## Computed minimum optical phonon frequency, volume per atom and density for crystals that contain copper

The table below lists the minimum optical phonon frequency, volume per atom and density of 12 crystals that contain copper, calculated with LDA in GPAW.

| crystal | structure | min. optical phonon at Γ (cm⁻¹) | volume per atom (Å³) | density (g/cm³) |
|---|---|---|---|---|
| Cu2AsBr | R3m | 56.29 | 19.195 | 6.097 |
| AlCuSeS | R3m | 53.32 | 19.188 | 4.361 |
| CuPtSn2 | P-3m1 | 99.48 | 18.607 | 11.068 |
| GaCuS2 | P4/mmm | 75.21 | 14.960 | 5.478 |
| CaCu5 | P6/mmm | 103.69 | 14.002 | 7.072 |
| Al2CuPt | P-6m2 | 84.26 | 13.882 | 9.348 |
| TiTaCu2 | Heusler | 131.97 | 13.877 | 10.647 |
| Cu2Au | CdI2 type | 76.85 | 13.373 | 13.413 |
| Al2CuIr | P4/mmm | 121.91 | 12.914 | 9.956 |
| CoCu2 | fluorite | 185.79 | 12.777 | 8.059 |
| CuIr | P4/mmm | 171.61 | 12.578 | 16.882 |
| AlInCu2O4 | C2/m | 107.23 | 11.435 | 6.043 |

Of the crystals in the table, CoCu2 has the highest minimum optical phonon frequency (185.79 cm⁻¹) and AlCuSeS the lowest (53.32 cm⁻¹). A tendency can be observed for the minimum optical phonon frequency to be lower in crystals whose volume per atom is larger, though not without exceptions.

CaCu5 departs from this tendency: its volume per atom is larger than that of Cu2Au (14.002 Å³ against 13.373 Å³), yet its minimum optical phonon frequency is higher (103.69 cm⁻¹ against 76.85 cm⁻¹). Al2CuIr and CoCu2 have nearly the same volume per atom (12.914 Å³ and 12.777 Å³), yet their minimum optical phonon frequency differs clearly (121.91 cm⁻¹ against 185.79 cm⁻¹).